# Crystals of space group P1, calculated band gap and net spin moment per atom

Given below: band gap and net spin moment per atom of 9 crystals of space group P1. All values were calculated with PBE, using VASP.

| crystal | band gap (eV) | net moment per atom (μB) |
|---|---|---|
| Ti2TaVO8 | 0.00 | 0.2 |
| Fe4NiPd3Pt4 | 0.00 | 1.3 |
| Na3LiFe4O8 | 1.47 | 0.0 |
| MgCr2P2O10 | 0.21 | 0.3 |
| TaVTe5Se3 | 0.00 | 0.1 |
| Fe2NiPdPt2 | 0.00 | 1.3 |
| TiVP4O14 | 0.16 | 0.0 |
| Co2NiCu3Ir2 | 0.00 | 0.5 |
| Na3LiFe4Se8 | 0.49 | 0.0 |

The net spin moment per atom tends to be smaller where the band gap is larger. An exception: the band gap of MgCr2P2O10 is larger than that of TaVTe5Se3 (0.21 eV against 0.00 eV), but its net spin moment per atom is larger (0.3 μB against 0.1 μB). For the 3 crystals that contain nickel, the net spin moment per atom averages 1.0 μB. For the remaining crystals it averages 0.1 μB.